**Minimum direct gap, mean nearest-neighbour distance and effective hole mass across crystals that contain oxygen**

For 18 crystals that contain oxygen, we calculated the minimum direct gap, mean nearest-neighbour distance and effective hole mass with PBE, using VASP 6.6.1, and collect the results here. No calculation is needed for the mean atomic mass, which the formula fixes.

<table>
<tr><th>crystal</th><th>structure</th><th>mean atomic mass (u)</th><th>minimum direct gap (eV)</th><th>mean nearest-neighbour distance (Å)</th><th>hole mass (mₑ)</th></tr>
<tr><td>CaMn2O4</td><td>Fddd</td><td>30.56</td><td>1.564</td><td>1.963</td><td>1.9</td></tr>
<tr><td>CaTi2PbO6</td><td>I4mm</td><td>43.90</td><td>2.295</td><td>1.979</td><td>0.8</td></tr>
<tr><td>NbGaO4</td><td>I-4m2</td><td>37.77</td><td>1.901</td><td>1.995</td><td>1.3</td></tr>
<tr><td>BaTi2SnO6</td><td>I4mm</td><td>44.78</td><td>2.380</td><td>2.002</td><td>1.2</td></tr>
<tr><td>Sc3TaO7</td><td>Cmmm</td><td>38.89</td><td>2.688</td><td>2.036</td><td>0.7</td></tr>
<tr><td>Na2TaNbO6</td><td>C2</td><td>41.58</td><td>3.932</td><td>2.052</td><td>2.4</td></tr>
<tr><td>LaHfTaO6</td><td>P312</td><td>66.04</td><td>4.325</td><td>2.069</td><td>2.1</td></tr>
<tr><td>SrCaPt3O8</td><td>R3m</td><td>64.69</td><td>0.876</td><td>2.099</td><td>2.7</td></tr>
<tr><td>ZrSnO4</td><td>Cmmm</td><td>45.66</td><td>2.011</td><td>2.102</td><td>1.8</td></tr>
<tr><td>CaNb2Sn3O9</td><td>P-3m1</td><td>48.40</td><td>2.130</td><td>2.102</td><td>0.7</td></tr>
<tr><td>Ba2Ti2SO5</td><td>Pmm2</td><td>48.24</td><td>1.754</td><td>2.111</td><td>1.0</td></tr>
<tr><td>Zr2GeO6</td><td>P-3m1</td><td>39.01</td><td>2.246</td><td>2.123</td><td>1.0</td></tr>
<tr><td>NaNbBi2O6</td><td>P4mm</td><td>62.98</td><td>1.832</td><td>2.167</td><td>1.1</td></tr>
<tr><td>RbLaZrHfO6</td><td>Cm</td><td>59.01</td><td>3.539</td><td>2.200</td><td>1.4</td></tr>
<tr><td>Ba2LaSbO6</td><td>R-3</td><td>63.13</td><td>3.808</td><td>2.211</td><td>7.4</td></tr>
<tr><td>Ca2Hf3PbO9</td><td>P4/mmm</td><td>64.45</td><td>2.975</td><td>2.218</td><td>1.7</td></tr>
<tr><td>Ba4PbO5</td><td>I4/mmm</td><td>83.65</td><td>1.235</td><td>2.699</td><td>0.5</td></tr>
<tr><td>Ca2TeO</td><td>R-3m</td><td>55.94</td><td>0.669</td><td>2.722</td><td>0.4</td></tr>
</table>

In this set, the mean nearest-neighbour distance is largest for Ca2TeO (2.722 Å) and smallest for CaMn2O4 (1.963 Å). As the mean atomic mass rises, the mean nearest-neighbour distance mostly rises too, though not in every case. Compare LaHfTaO6 and Ca2TeO: LaHfTaO6 has the higher mean atomic mass, 66.04 u against 55.94 u, yet its mean nearest-neighbour distance of 2.069 Å is smaller than the 2.722 Å found for Ca2TeO.

Some of these crystals exist only on paper, and calculations like these cannot tell which ones can be made.